# Calculated Drude plasma energy, density and lattice parameter c of crystals of space group P3m1 that contain rhodium

This table holds calculated Drude plasma energy, density and lattice parameter c for 9 crystals of space group P3m1 that contain rhodium. The calculations used PBE as implemented in VASP. As a rule PBE gives slightly larger volumes than experiment, hence slightly lower densities.

| crystal | Drude plasma energy (eV) | density (g/cm³) | c (Å) |
|---|---|---|---|
| Al2NiRh | 4.9 | 6.420 | 8.1291 |
| AlNiRh | 5.2 | 7.953 | 6.0252 |
| FeNi2Rh | 5.1 | 9.409 | 8.2753 |
| Co2NiRh | 5.7 | 9.732 | 8.1937 |
| Co2AgRh | 5.7 | 10.068 | 8.6941 |
| CoRh | 5.6 | 10.592 | 8.4082 |
| NiRhRu | 6.9 | 11.118 | 6.3833 |
| NiRhRu2 | 6.3 | 11.390 | 8.3968 |
| NiPt2Rh | 6.4 | 15.959 | 8.8963 |

The highest Drude plasma energy belongs to NiRhRu, at 6.9 eV. The lowest Drude plasma energy belongs to Al2NiRh, at 4.9 eV. Where the density is higher, the Drude plasma energy is usually higher too. CoRh runs against this: its density is higher than that of Co2NiRh (10.592 g/cm³ against 9.732 g/cm³), yet its Drude plasma energy is lower (5.6 eV against 5.7 eV).